**Overview of work function and density of states near the Fermi level for films that contain oxygen**

Below are 13 films that contain oxygen with their work function and density of states near the Fermi level, as calculated in VASP with LDA. Before these calculations, all structures were relaxed with PBE.

| crystal | crystal structure | film | work function (eV) | DOS within 0.2 eV of the Fermi level (states/eV per atom) |
|---|---|---|---|---|
| Ti2O3(0001) | R-3c | 7.0 Å | 3.4 | 1.24 |
| Ti2O(11-20) | CdI2 type | 4.5 Å | 3.5 | 1.04 |
| IrO2(100) | P4_2/mnm | 11.4 Å | 6.5 | 0.82 |
| TiWO4(010) | Cmmm | 6.9 Å | 5.6 | 0.80 |
| MnFeO2(001) | I4_1/amd | 8.9 Å | 3.8 | 0.74 |
| W4BO(100) | I-4m2 | 4.4 Å | 4.6 | 0.64 |
| CuO(101) | P4_2/mmc | 10.2 Å | 5.9 | 0.63 |
| Hf2CO(10-10) | R-3m | 5.6 Å | 4.3 | 0.52 |
| Ti3Se2O4(001) | – | 9 Å, Se at the surface | 5.7 | 0.50 |
| TiNbO4(100) | Cmmm | 13.4 Å | 5.2 | 0.50 |
| TiVO4(010) | Cmmm | 13.2 Å | 5.7 | 0.42 |
| YO(001) | rock salt | 14.5 Å | 3.2 | 0.38 |
| SrMnPbO4(001) | – | 12 Å, Pb at the surface | 4.4 | 0.17 |

Ti2O3(0001) comes out with the highest density of states near the Fermi level, at 1.24 states/eV per atom, while SrMnPbO4(001) has the lowest density of states near the Fermi level, at 0.17 states/eV per atom. For these crystals, knowing the work function tells you little about the density of states near the Fermi level.